**Calculated density of states near the Fermi level and work function of films that contain palladium**

We report the density of states near the Fermi level and work function of 8 films that contain palladium. Every value results from a calculation with PBE in VASP.

| crystal | crystal structure | film | DOS within 0.2 eV of the Fermi level (states/eV per atom) | work function (eV) |
|---|---|---|---|---|
| HgPd2Pt(010) | C2/m | 5.8 Å | 1.3 | 4.836 |
| CoPdSeO(11-20) | R3m | 4.8 Å | 1.1 | 5.034 |
| Cu3Pd2(10-11) | R-3m | 4.7 Å | 0.8 | 4.918 |
| Co3PdGe4(100) | C2/m | 17.3 Å | 0.7 | 4.554 |
| Hf2PdSi3(001) | – | 8 Å, Pd at the surface | 0.6 | 4.764 |
| AlPd4Si3(100) | – | 11 Å, Al at the surface | 0.5 | 4.230 |
| PdSn(010) | – | 8 Å, Pd at the surface | 0.4 | 4.323 |
| NiPdGe(010) | Amm2 | 11.1 Å | 0.4 | 4.637 |

The density of states near the Fermi level and the work function follow a common trend: where the density of states near the Fermi level is higher, the work function is usually larger too. AlPd4Si3(100) and NiPdGe(010) illustrate a departure: the density of states near the Fermi level is 0.5 states/eV per atom for AlPd4Si3(100) and 0.4 states/eV per atom for NiPdGe(010), but the work function of AlPd4Si3(100) (4.230 eV) is smaller than that of NiPdGe(010) (4.637 eV).